Below are 12 crystals of space group R3 that contain oxygen. The minimum direct gaps in the table come from LDA calculations run in GPAW. The mean atomic mass column needs no calculation, since it is fixed by the formula.

| crystal | minimum direct gap (eV) | mean atomic mass (u) |
|---|---|---|
| ZrPbBi2O6 | 2.245 | 81.2 |
| ZrTiMn2O6 | 1.053 | 34.5 |
| MgZnSn2O6 | 2.302 | 42.3 |
| MgZnGe2O6 | 3.295 | 33.1 |
| MgZnSi2O6 | 5.009 | 24.2 |
| Mg2ZrGeO6 | 4.189 | 30.8 |
| HfPbBi2O6 | 2.273 | 90.0 |
| TiMn2SnO6 | 0.449 | 37.2 |
| Al3GaO6 | 4.990 | 24.7 |
| HfTiMn2O6 | 0.751 | 43.2 |
| Ag2SiTeO6 | 0.430 | 46.7 |
| LaScAlInO6 | 3.030 | 42.2 |

The minimum direct gap and the mean atomic mass tend to move in opposite directions in this table. HfPbBi2O6 has a larger minimum direct gap than TiMn2SnO6 (2.273 eV vs. 0.449 eV), yet the mean atomic mass of HfPbBi2O6 is higher: 90.0 u vs. 37.2 u. MgZnSn2O6 and HfPbBi2O6 have nearly the same minimum direct gap (2.302 eV and 2.273 eV), but clearly different mean atomic masses: 42.3 u and 90.0 u. For MgZnSi2O6 5.009 eV, MgZnGe2O6 3.295 eV, MgZnSn2O6 2.302 eV, where only one element moves down the group, the minimum direct gap goes down each time. Of all entries, MgZnSi2O6 has the largest minimum direct gap (5.009 eV), while the minimum direct gap of Ag2SiTeO6 is smallest (0.430 eV).